**Table of band gaps for crystals that contain yttrium**

This file holds band gaps for 12 crystals that contain yttrium. The values come from LDA calculations run in GPAW. Before these calculations, all structures had been relaxed with PBE. Mean atomic mass comes from the chemical formula, not from the calculations.

| crystal | structure | mean atomic mass (u) | band gap (eV) |
|---|---|---|---|
| Y2Si2O7 | C2/m | 31 | 4.624 |
| YInSi2O7 | C2 | 34 | 3.323 |
| YNbO4 | Imm2 | 41 | 3.776 |
| YSc2InN4 | P2/m | 44 | 0.728 |
| YAl2BiO6 | I-42m | 45 | 2.566 |
| YTaO4 | Pbcn | 56 | 3.067 |
| Y2Hf2O7 | Fd-3m | 59 | 3.170 |
| LaLu2YO6 | P-3m1 | 67 | 3.022 |
| YOs2Si2 | I4/mmm | 105 | 0.000 |
| Y2CoSn8 | P4/mmm | 108 | 0.000 |
| Y3Ag3SiPb2 | P-62m | 115 | 0.000 |
| Y2GaPb2As | Amm2 | 123 | 0.000 |

In most cases, the mean atomic mass is lower where the band gap is larger. This is a tendency, not a rule. The trend does not hold for Y2Hf2O7 and YSc2InN4. Band gap: 3.170 eV for Y2Hf2O7, 0.728 eV for YSc2InN4. Mean atomic mass: 59 u for Y2Hf2O7, 44 u for YSc2InN4. So Y2Hf2O7 has the larger band gap, but its mean atomic mass is higher. Of the crystals listed, 7 contain oxygen. On average their band gap is 3.364 eV. The other crystals average 0.146 eV.